### Single layers and their calculated electron affinity and ionisation energy

For 7 single layers, the electron affinity and ionisation energy given below were obtained from RPBE calculations performed in PySCF. Geometries were taken from a prior relaxation with PBE.

```
crystal     electron affinity (eV)  ionisation energy (eV)
HfS2                         5.129                   6.620
ZrSnS4                       6.323                   6.600
TiSnS4                       6.323                   6.366
Hf4PtSe2S8                   4.924                   6.035
HfSe2                        4.919                   5.720
NbReS4                       4.449                   5.639
CrGeTe3                      4.008                   4.459
```

The data show a tendency for the ionisation energy to be higher in crystals whose electron affinity is larger. TiSnS4 and HfS2 depart from this tendency. TiSnS4 has the larger electron affinity (6.323 eV against 5.129 eV), yet its ionisation energy (6.366 eV) is lower than that of HfS2 (6.620 eV).